Calculated Debye temperature and effective electron mass of crystals of space group R3m

For 10 crystals of space group R3m, Debye temperature and effective electron mass were calculated with PBEsol, using the unnamed code.

```json
[
  {"crystal": "Sc3ZnGaCdO8", "elastic Debye temperature (K)": 507.1, "electron mass (mₑ)": 0.32},
  {"crystal": "HfGeN2", "elastic Debye temperature (K)": 330.7, "electron mass (mₑ)": 0.54},
  {"crystal": "ZnS", "elastic Debye temperature (K)": 354.9, "electron mass (mₑ)": 0.17},
  {"crystal": "Mg2ZnCd2Te5", "elastic Debye temperature (K)": 175.3, "electron mass (mₑ)": 0.10},
  {"crystal": "CdSnSe2", "elastic Debye temperature (K)": 168.5, "electron mass (mₑ)": 0.14},
  {"crystal": "Al4GaAs5", "elastic Debye temperature (K)": 369.2, "electron mass (mₑ)": 0.10},
  {"crystal": "Be3CdSeS3", "elastic Debye temperature (K)": 420.7, "electron mass (mₑ)": 0.39},
  {"crystal": "Al4GaN5", "elastic Debye temperature (K)": 822.6, "electron mass (mₑ)": 0.38},
  {"crystal": "KClO3", "elastic Debye temperature (K)": 261.7, "electron mass (mₑ)": 1.19},
  {"crystal": "ZrSn2N4", "elastic Debye temperature (K)": 487.2, "electron mass (mₑ)": 0.17}
]
```

Sorting by the effective electron mass leaves the Debye temperature without a clear pattern.

Not every crystal here is known to be makeable. Calculations of this kind cannot settle that, and some of these crystals exist only on paper.